Properties of films that contain nitrogen: mean nearest-neighbour distance and surface energy

Using UPET, the mean nearest-neighbour distance and surface energy of 10 films that contain nitrogen were calculated with PET-MAD-S 1.6+D3(BJ). The results are tabulated below.

```
crystal,crystal structure,film,mean nearest-neighbour distance (Å),surface energy (J/m²)
Lu2YN3(010),Immm,9.6 Å,2.3118,1.6
YScInN3(110),I4mm,9.5 Å,2.2453,1.3
Sc5AlN6(100),C2/m,6.7 Å,2.1421,1.7
Al2Ga3SbAs3N3(10-10),P31m,15.4 Å,2.1142,-0.5
Al2In2AsN3(010),Cm,7.0 Å,1.9783,1.1
GaInN2(11-20),P3m1,5.0 Å,1.9339,1.7
ZnGeN2(010),Pna2_1,9.7 Å,1.8554,2.1
GaAl3N4(11-20),P3m1,4.7 Å,1.8243,2.6
CdSiN2(11-20),R3m,6.3 Å,1.8039,0.8
ZnSiN2(11-20),R3m,7.6 Å,1.7504,1.5
```

Within this set, the mean nearest-neighbour distance and the surface energy vary without a clear connection. A similar mean nearest-neighbour distance, 1.8243 Å for GaAl3N4(11-20) and 1.8039 Å for CdSiN2(11-20), is accompanied by a clearly different surface energy: 2.6 J/m² and 0.8 J/m² respectively. The surface energy ranges from -0.5 J/m² for Al2Ga3SbAs3N3(10-10) to 2.6 J/m² for GaAl3N4(11-20).